**Table of elastic constant C33, elastic constant C11 and mean nearest-neighbour distance across crystals that contain silicon**

The following table gives calculated elastic constant C33, elastic constant C11 and mean nearest-neighbour distance for 9 crystals that contain silicon. The calculations used PET-OMat-S and were carried out in UPET. The mean atomic mass follows from the formula, so it does not depend on the method used.

| crystal | structure | C33 (GPa) | C11 (GPa) | mean atomic mass (u) | mean nearest-neighbour distance (Å) |
|---|---|---|---|---|---|
| Si5SnC6 | P3m1 | 477.07 | 398 | 27.60 | 1.9073 |
| Ti4SiN3 | P6_3/mmc | 362.24 | 369 | 32.70 | 2.1717 |
| CoNiSi2Ge2 | R-3m | 187.05 | 195 | 53.18 | 2.3655 |
| V3NiSi4 | R3 | 257.39 | 280 | 40.48 | 2.3891 |
| Ni3Pt3Si2Ge | I-4m2 | 203.49 | 224 | 98.90 | 2.4012 |
| Cr6GaSi | R-3m | 301.29 | 285 | 51.22 | 2.4761 |
| TiMoSi2 | P-6m2 | 340.48 | 202 | 50.00 | 2.5722 |
| Pd4Si3Ge | R3 | 147.58 | 179 | 72.82 | 2.5806 |
| W6Si2Ge | P-62m | 298.03 | 299 | 136.87 | 2.5976 |

In most rows, a higher elastic constant C33 is paired with a higher elastic constant C11. Treat this as a tendency, not a rule. A counterexample: TiMoSi2 (elastic constant C33 340.48 GPa, elastic constant C11 202 GPa) and V3NiSi4 (elastic constant C33 257.39 GPa, elastic constant C11 280 GPa). The elastic constant C33 of TiMoSi2 is higher, yet its elastic constant C11 is lower.